# Band gaps across a set of crystals that contain sulfur

None of the values in this table are measured. The band gaps of these 20 crystals that contain sulfur come from HSEsol calculations carried out in VASP. The crystal structures were relaxed beforehand with a different method, PBE. The mean atomic mass follows from the formula of each crystal and was not calculated.

\begin{tabular}{lrrr}
\hline
crystal & structure & mean atomic mass (u) & band gap (eV) \\
\hline
Li2GeS3 & Cc & 30.4 & 3.4 \\
ZnS & wurtzite & 48.7 & 3.2 \\
La2TeS2 & P-3m1 & 93.9 & 2.6 \\
Zn2SeS & R3m & 60.4 & 2.3 \\
Sc3CuSe2S3 & P-62m & 50.3 & 2.3 \\
Zn4Se3S & P-43m & 66.3 & 2.3 \\
MnZnCd2S4 & Cm & 59.2 & 2.0 \\
AlGaAg2S4 & I-42m & 55.1 & 1.9 \\
MnCr2S4 & spinel & 41.0 & 1.9 \\
SrScCuS3 & Cmcm & 48.7 & 1.9 \\
Cd2SeS & Cm & 84.0 & 1.6 \\
Ba2HfS4 & I4/mmm & 83.1 & 1.6 \\
ZrTiS4 & P2\_12\_12 & 44.6 & 1.3 \\
ZrHfTi2S8 & P2 & 51.8 & 1.2 \\
Cd2Pb3Se2S3 & R3m & 110.1 & 1.1 \\
Ba3WS6 & Fm-3m & 78.8 & 0.6 \\
Zn2HgSeS2 & P3m1 & 79.1 & 0.4 \\
ZrWS4 & P1 & 67.2 & 0.3 \\
TiS2 & Fd-3m & 37.3 & 0.2 \\
MoSn3S8 & R-3m & 59.0 & 0.0 \\
\hline
\end{tabular}

The band gap and the mean atomic mass of these crystals do not follow each other in any clear way. Of all the crystals listed, Li2GeS3 has the largest band gap (3.4 eV) and MoSn3S8 the smallest (0.0 eV).